## Calculated change in volume per atom, distance to the site's neighbours and density of states near the Fermi level for titanium-doped crystals

The table lists the change in volume per atom, distance to the site's neighbours and density of states near the Fermi level of 10 titanium-doped crystals, calculated with PBEsol in the unnamed plane-wave code.

```
crystal   crystal structure                      defect  change in volume (%)  mean distance to neighbours (Å)  DOS within 0.4 eV of the Fermi level (states/eV per atom)
GeSn                   P3m1  Ti-doped, cell of 24 atoms                 -2.57                             2.62                                                        0.3
Cu3SbSe4              I-42m  Ti-doped, cell of 32 atoms                 -1.76                             2.43                                                        0.4
ZrN               rock salt  Ti-doped, cell of 32 atoms                 -1.15                             2.22                                                        0.3
ZrAl3                I4/mmm  Ti-doped, cell of 32 atoms                 -1.11                             2.85                                                        0.3
ZrNi2Si2             I4/mmm  Ti-doped, cell of 25 atoms                 -1.06                             2.95                                                        0.6
HfRh3            Cu3Au type  Ti-doped, cell of 32 atoms                 -0.85                             2.71                                                        0.9
NbIr                 P4/mmm  Ti-doped, cell of 32 atoms                 -0.30                             2.79                                                        0.8
W3Mo2                I4/mmm  Ti-doped, cell of 25 atoms                 -0.17                             2.72                                                        0.5
W4Mo                   R-3m  Ti-doped, cell of 35 atoms                 -0.06                             2.73                                                        0.5
TaV2            cubic Laves  Ti-doped, cell of 24 atoms                  0.80                             2.56                                                        1.3
```

Crystals with a larger change in volume per atom tend to have a higher density of states near the Fermi level as well. Compared with Ti-doped HfRh3, Ti-doped W4Mo has a larger change in volume per atom (-0.06 % against -0.85 %) but a lower density of states near the Fermi level (0.5 states/eV per atom against 0.9 states/eV per atom), contrary to the trend.